# Computed values of substitution energy and distance to the site's neighbours for chlorine-doped crystals that contain tellurium

Listed here are 8 chlorine-doped crystals that contain tellurium together with their substitution energy and distance to the site's neighbours, each calculated with PBE in VASP.

```
crystal    crystal structure                                                                 defect  substitution energy (eV)  mean distance to neighbours (Å)
ZnTe             zinc blende                                             Cl-doped, cell of 32 atoms                       0.6                           2.7573
Pd2Te2SeS                 Pm                                             Cl-doped, cell of 24 atoms                      -0.1                           2.6996
Sb4Te3S3                   –                                      Cl-doped, sheet, cell of 20 atoms                      -0.3                           3.1174
InSbTe3                    –                                      Cl-doped, sheet, cell of 20 atoms                      -0.9                           3.2291
Mg2TeS                    Cm  Cl-doped, +2.4% biaxial strain in the (11-20) plane, cell of 32 atoms                       0.0                           2.8415
InTe               rock salt                                             Cl-doped, cell of 32 atoms                      -0.6                           3.1785
ZrTe               NiAs type                                             Cl-doped, cell of 36 atoms                       0.7                           2.8752
BiSb3Te6                   –                                      Cl-doped, sheet, cell of 20 atoms                      -0.2                           2.9438
```

The largest distance to the site's neighbours in the table belongs to Cl-doped InSbTe3, at 3.2291 Å. The smallest belongs to Cl-doped Pd2Te2SeS, at 2.6996 Å. In most cases, a crystal with a larger distance to the site's neighbours has a lower substitution energy.

Comparing Cl-doped ZrTe with Cl-doped Pd2Te2SeS gives a counterexample. The distance to the site's neighbours is larger for Cl-doped ZrTe (2.8752 Å against 2.6996 Å), while the substitution energy is higher (0.7 eV against -0.1 eV). The mean distance to the site's neighbours is 3.0968 Å among the 3 crystals that contain antimony and 2.8704 Å among those that do not.

The defect energies are for neutral defects, with atoms exchanged against the pure elements.